**Crystals with the zinc-blende structure that contain germanium and their maximum zone-centre phonon frequency without LO shift and lattice parameter a**

The table holds 7 crystals with the zinc-blende structure that contain germanium. It lists their maximum zone-centre phonon frequency without LO shift and lattice parameter a. VASP was used to compute these with PBEsol.

| crystal | max. phonon at Γ, no LO shift (cm⁻¹) | a (Å) |
|---|---|---|
| GePb | 180 | 6.3476 |
| GeSn | 228 | 6.1310 |
| PtGe | 235 | 5.5497 |
| TaGe | 244 | 5.7915 |
| TiGe | 254 | 5.7611 |
| SiGe | 405 | 5.5386 |
| GeC | 660 | 4.5639 |

The maximum zone-centre phonon frequency without LO shift ranges from 180 cm⁻¹ to 660 cm⁻¹. The low end is GePb. The high end is GeC. The maximum zone-centre phonon frequency without LO shift mostly falls as the lattice parameter a grows. A few crystals may break this pattern. Compare TaGe with PtGe. The lattice parameter a is larger for TaGe, at 5.7915 Å against 5.5497 Å. The maximum zone-centre phonon frequency without LO shift of TaGe, 244 cm⁻¹, is nevertheless higher than that of PtGe, 235 cm⁻¹.